Runs in VASP with r2SCAN+D3(BJ) gave the band gaps of the 10 crystals of two elements listed in the table. The column for mean atomic mass came from the chemical formula alone, not from any calculation.

| crystal | mean atomic mass (u) | band gap (eV) |
|---|---|---|
| PbTe (CsCl type) | 167.40 | 0.00 |
| In3As (ReO3 type) | 104.85 | 0.00 |
| CdSe (zinc blende) | 95.69 | 1.07 |
| SrO (zinc blende) | 51.81 | 2.90 |
| MoSi2 (I4/mmm) | 50.71 | 0.00 |
| RbSi2 (P4/mmm) | 47.21 | 0.00 |
| BAs (CsCl type) | 42.87 | 0.00 |
| CaO (zinc blende) | 28.04 | 3.74 |
| SiO2 (I4_122) | 20.03 | 5.58 |
| CF4 (P1) | 17.60 | 10.12 |

- Crystals with a larger band gap mostly had a lower mean atomic mass.
- Against this tendency, the mean atomic mass of CdSe (95.69 u) was higher than that of RbSi2 (47.21 u), even though CdSe had the larger band gap (1.07 eV against 0.00 eV).
- For SrO and BAs the tendency did not hold either. The band gap was 2.90 eV for SrO and 0.00 eV for BAs, so the band gap of SrO was larger. The mean atomic mass was 51.81 u for SrO and 42.87 u for BAs, so the mean atomic mass of SrO was higher.